The table below lists the maximum shift of a host atom, gap between filled and empty levels, outward shift of the neighbours and defect formation energy of 10 point defects in crystals that contain tungsten. All values were calculated with rev-vdW-DF2 in VASP 6.6.1.

```
crystal    crystal structure                                      defect  max. shift of a host atom (Å)  gap between filled and empty levels (eV)  mean outward shift of neighbours (Å)  defect formation energy (eV)
WMoTe2Se2              P-6m2         Se-on-Te antisite, cell of 24 atoms                            0.0                                      0.48                                -0.040                          -0.8
W2Te2SeS                P3m1          S-on-Se antisite, cell of 24 atoms                            0.0                                      0.42                                -0.031                          -0.5
WTeSe                 P6_3mc         Te-on-Se antisite, cell of 24 atoms                            0.1                                      0.75                                 0.055                           0.7
WMoTe3S                 P3m1                Mo vacancy, cell of 23 atoms                            0.1                                      0.00                                -0.093                           2.8
WMo3Te8                 Imm2  Te vacancy (site 4 of 4), cell of 23 atoms                            0.1                                      0.22                                -0.110                           2.9
W4TeSe7                 P3m1   W vacancy (site 1 of 4), cell of 35 atoms                            0.2                                      0.00                                -0.066                           3.1
WMoTeSe3                P3m1  Se vacancy (site 6 of 6), cell of 35 atoms                            0.1                                      0.46                                -0.081                           3.3
WMoTe2S2                P3m1                Mo vacancy, cell of 23 atoms                            0.2                                      0.00                                -0.048                           3.9
WMoTeS3                 P3m1         Te-on-Mo antisite, cell of 24 atoms                            0.3                                      0.00                                 0.221                           4.6
WMoTe3Se                P3m1          W-on-Se antisite, cell of 24 atoms                            0.2                                      0.00                                -0.168                           5.3
```

For the 6 crystals that contain selenium, the mean gap between filled and empty levels comes to 0.35 eV. The other crystals give a mean of 0.06 eV. In most cases, a larger maximum shift of a host atom goes together with a smaller gap between filled and empty levels. A comparison of the Te-on-Se antisite in WTeSe with the S-on-Se antisite in W2Te2SeS runs against this tendency: the Te-on-Se antisite in WTeSe has a larger maximum shift of a host atom (0.1 Å against 0.0 Å), and yet its gap between filled and empty levels, 0.75 eV, is larger than the 0.42 eV of the S-on-Se antisite in W2Te2SeS. All defects are treated as neutral. Their energies are given for atoms exchanged with the pure elements.